The table lists the formation energy and elastic constant C44 of 11 crystals that contain antimony, which I calculated with LDA in CP2K.

```
crystal     structure  formation energy (eV/atom)  C44 (GPa)
GaBSb2           P3m1                        0.29         40
Ga3SbAs2        I-4m2                       -0.24         50
AlSb             Pa-3                       -0.10         37
AlSb         wurtzite                       -0.19         25
Al3GaSbAs3        R3m                       -0.35         35
BiSbSe3           R3m                       -0.28         36
Al2InSbAs2       P3m1                       -0.26         28
AlInSbN           R3m                       -0.14         24
Al4Sb3As         P3m1                       -0.24         27
In4SbAsP2       P-42m                       -0.16         36
SnSb        rock salt                        0.01         18
```

I find no clear link between the formation energy and the elastic constant C44 in this set. For the 3 crystals that contain gallium, the elastic constant C44 averages 42 GPa, while the others average 29 GPa. Ga3SbAs2 has the highest elastic constant C44 in the table (50 GPa), and SnSb has the lowest elastic constant C44 (18 GPa).